Computed substitution energy and density of states near the Fermi level of chlorine-doped crystals that contain sulfur

We report the substitution energy and density of states near the Fermi level of 8 chlorine-doped crystals that contain sulfur. All values were computed with PBE+D3(BJ) in VASP.

```
crystal      crystal structure                                                                defect  substitution energy (eV)  DOS within 0.4 eV of the Fermi level (states/eV per atom)
Hf2Te2SeS                   Cm                                            Cl-doped, cell of 24 atoms                       0.2                                                      0.240
Sn4Te3Se2S3                 Pm                                            Cl-doped, cell of 24 atoms                      −0.7                                                      0.282
Pt3Se5S                   P3m1                                            Cl-doped, cell of 36 atoms                       0.5                                                      0.289
TaSnSe2S2                   Pm                                            Cl-doped, cell of 24 atoms                      −0.8                                                      0.316
WMo3Te7S                    Pm                                            Cl-doped, cell of 48 atoms                       0.6                                                      0.344
TaMoSe2S2                 P3m1  Cl-doped, −1.5% biaxial strain in the (0001) plane, cell of 24 atoms                       0.6                                                      0.434
ReSnS4                   P-6m2                                            Cl-doped, cell of 24 atoms                       1.2                                                      0.466
Ta3NbSeS7                 P3m1                                            Cl-doped, cell of 48 atoms                      −1.1                                                      0.597
```

The substitution energy and the density of states near the Fermi level show no clear relation in this table. The mean substitution energy is −0.4 eV over the 3 crystals that contain tantalum. It is 0.4 eV over the remaining crystals. At 1.2 eV, Cl-doped ReSnS4 shows the highest substitution energy of the set. Cl-doped Ta3NbSeS7 shows the lowest, with −1.1 eV. We consider neutral defects only. Their energies assume exchange of atoms with the pure elements.